Distance to the site's neighbours and change in volume per atom of bismuth-doped crystals

The values in this table are calculated distance to the site's neighbours and change in volume per atom for 9 bismuth-doped crystals, obtained with MACE-MPA-0 as implemented in MACE 0.3.16.

<table>
<tr><th>crystal</th><th>crystal structure</th><th>defect</th><th>mean distance to neighbours (Å)</th><th>change in volume (%)</th></tr>
<tr><td>Sr2ZnN2</td><td>I4/mmm</td><td>Bi-doped, cell of 25 atoms</td><td>2.80</td><td>-0.6</td></tr>
<tr><td>Si4SnC5</td><td>P3m1</td><td>Bi-doped, cell of 40 atoms</td><td>2.26</td><td>1.2</td></tr>
<tr><td>GaN</td><td>wurtzite</td><td>Bi-doped, cell of 36 atoms</td><td>2.25</td><td>3.5</td></tr>
<tr><td>NiO</td><td>rock salt</td><td>Bi-doped, cell of 32 atoms</td><td>2.32</td><td>4.9</td></tr>
<tr><td>Cu2Sb</td><td>P4/nmm</td><td>Bi-doped, cell of 24 atoms</td><td>2.85</td><td>1.1</td></tr>
<tr><td>Si3Ge3Sn2</td><td>Cm</td><td>Bi-doped, cell of 32 atoms</td><td>2.73</td><td>0.5</td></tr>
<tr><td>SnC</td><td>P6_3mc</td><td>Bi-doped, cell of 32 atoms</td><td>2.32</td><td>1.5</td></tr>
<tr><td>Pb7Se2S5</td><td>P-1</td><td>Bi-doped, cell of 28 atoms</td><td>2.92</td><td>-0.2</td></tr>
<tr><td>HfSn3S8</td><td>R-3m</td><td>Bi-doped, cell of 24 atoms</td><td>2.77</td><td>3.0</td></tr>
</table>

Across the table, the change in volume per atom tends to be smaller in crystals whose distance to the site's neighbours is larger. The tendency does not hold for Bi-doped HfSn3S8 and Bi-doped Si4SnC5. Although the distance to the site's neighbours of Bi-doped HfSn3S8, 2.77 Å, is larger than that of Bi-doped Si4SnC5, 2.26 Å, its change in volume per atom of 3.0 % is larger than the 1.2 % of Bi-doped Si4SnC5. At 4.9 %, the change in volume per atom of Bi-doped NiO is the largest in the table. The smallest is that of Bi-doped Sr2ZnN2, at -0.6 %.